Below are 20 crystals of space group P3m1. For each, the elastic constant C44 and longitudinal speed of sound were calculated. The calculations used PET-MAD-S 1.6 in UPET.

```
crystal     C44 (GPa)  longitudinal speed of sound (km/s)
Si5C             60.4                               8.653
Nb4P3C          131.0                               6.878
Ta2Nb2CN3       196.8                               6.798
HfTiNbN3        174.5                               6.522
ZrTa5CN5        170.8                               6.026
Al2GaAs2N        41.1                               5.805
InBAsP           40.7                               5.447
Al4SbAs3         29.7                               5.365
Al3B3Sb5P        40.2                               5.294
Ru2Mo2As3C       92.7                               5.265
Zn4SeS3          27.8                               5.078
AlGa3Sb2P2       31.2                               4.933
AlInSbN          30.7                               4.586
Al2BiAs          25.3                               4.275
In3SbP2          23.4                               4.188
In4SbAs2P        21.2                               4.028
ZnCdHgSe3        15.8                               3.436
InCuAgAu         35.2                               3.255
Cd2HgTe2Se        9.8                               2.990
GaInBi2          14.3                               2.932
```

The elastic constant C44 ranges from 9.8 GPa for Cd2HgTe2Se to 196.8 GPa for Ta2Nb2CN3. Crystals with a higher longitudinal speed of sound mostly have a higher elastic constant C44 as well. Zn4SeS3 is an exception. Its longitudinal speed of sound is higher than that of InCuAgAu, 5.078 km/s against 3.255 km/s. Yet its elastic constant C44 is lower, 27.8 GPa against 35.2 GPa. The crystals that contain niobium number 3. They have a mean elastic constant C44 of 167.4 GPa. For the rest it is 41.8 GPa.